### Memo on net spin moments per atom of crystals of space group Immm

The table below lists the net spin moments per atom of 11 crystals of space group Immm, which I calculated with PBEsol in SIESTA. Mean atomic mass is fixed by the formula, so it is not a result of these calculations.

| crystal | mean atomic mass (u) | net moment per atom (μB) |
|---|---|---|
| Al4Mo | 40.78 | 0.1 |
| Ca2CoO3 | 31.18 | 0.2 |
| Zr4CrN5 | 48.69 | 0.3 |
| Zr2Ti2CrN5 | 40.02 | 0.3 |
| K5NaMnCl8 | 37.13 | 0.3 |
| Na2CrO2 | 25.99 | 0.7 |
| Co2NiCu2 | 60.73 | 0.7 |
| Mn5CoSn6 | 87.16 | 0.9 |
| Fe2NiCu2 | 59.50 | 1.1 |
| Mn5In6Co | 85.21 | 1.3 |
| Mn2CrSe3 | 66.46 | 2.2 |

Of all entries, Mn2CrSe3 shows the largest net spin moment per atom (2.2 μB), while Al4Mo shows the smallest net spin moment per atom (0.1 μB). Crystals with a higher mean atomic mass tend to have a larger net spin moment per atom as well, though not in every case. Not every crystal fits. Compared with Na2CrO2, Al4Mo has a higher mean atomic mass (40.78 u versus 25.99 u) but a smaller net spin moment per atom (0.1 μB versus 0.7 μB). Mn5CoSn6 and Mn2CrSe3 do not follow the tendency either. With 87.16 u against 66.46 u, Mn5CoSn6 has the higher mean atomic mass, but its net spin moment per atom is smaller, at 0.9 μB compared with 2.2 μB for Mn2CrSe3. Mean net spin moment per atom: 1.2 μB for the 4 crystals that contain manganese, 0.5 μB for the others.